Calculated elastic constant C44 and transverse speed of sound for crystals that contain beryllium

We consider 8 crystals that contain beryllium. Their elastic constant C44 and transverse speed of sound were calculated with UPET at the PET-OMAD-S level and are listed below.

| crystal | C44 (GPa) | transverse speed of sound (km/s) |
|---|---|---|
| MgZnBeTe3 (P3m1) | 15.8 | 2.03 |
| BePd (CsCl type) | 82.6 | 2.76 |
| ScBe5 (P6/mmm) | 131.6 | 6.32 |
| ZnBe2Cd3Se5S (P3m1) | 19.4 | 2.09 |
| ZrBeSi (P6_3/mmc) | 128.1 | 4.85 |
| BeH2 (P3_121) | 35.1 | 5.39 |
| Be2C (antifluorite) | 188.7 | 9.34 |
| Be5Pt (F-43m) | 136.7 | 4.34 |

The elastic constant C44 is highest for Be2C, at 188.7 GPa, and lowest for MgZnBeTe3, at 15.8 GPa. In general, a higher transverse speed of sound goes together with a higher elastic constant C44. Compare BeH2 with Be5Pt. The transverse speed of sound is higher for BeH2 (5.39 km/s, against 4.34 km/s), while the elastic constant C44 of BeH2 is lower (35.1 GPa, against 136.7 GPa).